This table covers 12 crystals that contain niobium. For each crystal it gives formation energy, Fermi velocity, volume per atom and density of states near the Fermi level, as calculated with PBEsol in GPAW.

```
crystal	formation energy (eV/atom)	mean Fermi velocity (×10⁵ m/s)	volume per atom (Å³)	DOS within 0.2 eV of the Fermi level (states/eV per atom)
NbW3 (Cu3Au type)	0.50	3.5	16.465	1.43
TiNb (CsCl type)	0.08	3.9	16.736	1.96
NbV (CsCl type)	0.05	4.2	15.311	1.79
Ta3Nb (Fm-3m)	0.00	5.7	17.640	1.36
TaNb (Cmmm)	0.00	5.4	17.599	1.38
TaNbC2 (R3m)	-0.01	5.4	13.757	0.43
Nb2W (P-3m1)	-0.05	5.0	16.724	0.89
TaNbRe2 (C2/m)	-0.17	6.5	15.864	0.56
NbCoNiRu (Pmmm)	-0.22	3.0	12.642	0.89
Ta2NbIr (Heusler)	-0.39	3.6	16.392	0.45
NbMnAs2 (P-3m1)	-0.45	3.0	15.804	0.60
YNbPt2 (Amm2)	-0.74	3.1	18.799	0.69
```

- The formation energy ranges from -0.74 eV/atom for YNbPt2 to 0.50 eV/atom for NbW3.
- Crystals with a higher formation energy mostly have a higher density of states near the Fermi level as well. The rule has exceptions.
- The tendency fails for TaNbC2 and YNbPt2. The formation energy is -0.01 eV/atom for TaNbC2 and -0.74 eV/atom for YNbPt2. The density of states near the Fermi level is 0.43 states/eV per atom for TaNbC2 and 0.69 states/eV per atom for YNbPt2, so that of TaNbC2 is lower.